**Results for crystals of space group P6_3/mmc: formation energy, density and volume per atom**

For 7 crystals of space group P6_3/mmc we compute the formation energy, density and volume per atom with PET-OMAD-S in UPET 0.3.1. The table gives the values. We take the mean atomic mass directly from the formula, not from the calculations.

```
crystal  mean atomic mass (u)  formation energy (eV/atom)  density (g/cm³)  volume per atom (Å³)
Li3Ag                    32.2                       −0.12            3.233                  16.5
Ti2AlN                   34.2                       −1.31            4.414                  12.9
Zr2SN2                   48.5                       −1.88            5.666                  14.2
Ba3SbN                  109.6                       −0.88            5.643                  32.2
MgAlAu2                 111.3                       −0.53           10.499                  17.6
Zr3Bi                   120.7                       −0.28            9.029                  22.2
Tl3Pb                   205.1                        0.00           11.773                  28.9
```

- The density is highest for Tl3Pb, at 11.773 g/cm³, and lowest for Li3Ag, at 3.233 g/cm³.
- The density and the mean atomic mass tend to move together: where the density is higher, the mean atomic mass is usually higher too.
- Zr2SN2 departs from this tendency. Its density is higher than that of Ba3SbN (5.666 g/cm³ against 5.643 g/cm³), but its mean atomic mass is lower (48.5 u against 109.6 u).
- To obtain the density in g/cm³, the protocol divides the mean atomic mass in u by the volume per atom in Å³ and multiplies by 1.6605.